### Results on density and volume per atom for crystals that contain nickel

Calculations with the unnamed plane-wave code at the r2SCAN level have now been completed for 15 crystals that contain nickel, and the table gives their density and volume per atom.

```
crystal        structure  density (g/cm³)  volume per atom (Å³)
LaNiBP            P4/nmm             5.98                16.624
NiCuAgSn           F-43m             9.72                14.902
Ti2NiIrGe2        Pmn2_1             9.35                14.556
NiIr11             P-6m2            21.47                14.007
Ni2PdRuSi2Ge2         Pm             7.97                13.703
TiNiGe             P-62m             7.24                13.700
Ni2Cu3Au3           P2/m            13.79                13.531
MgNiCu              P3m1             6.16                13.172
AlNiRh              P3m1             8.19                12.742
FeNiSi4             R-3m             4.93                12.738
Ni3PtSi4          Pmc2_1             7.88                12.729
NiSi                Pnma             6.06                11.896
Fe4Co3Ni          I4/mmm             8.31                11.459
Ni2Cu5              C2/m             9.31                11.085
CoNiSi2             P2_1             6.71                10.760
```

The largest volume per atom in the table belongs to LaNiBP, at 16.624 Å³, and the smallest to CoNiSi2, at 10.760 Å³. Across these crystals, volume per atom does not follow density in any obvious way. For each crystal, density follows from the mean atomic mass and the volume per atom: the first divided by the second, in u and Å³, times 1.6605 for g/cm³. With almost equal densities, 5.98 g/cm³ for LaNiBP and 6.06 g/cm³ for NiSi, the two still differ in volume per atom: 16.624 Å³ against 11.896 Å³.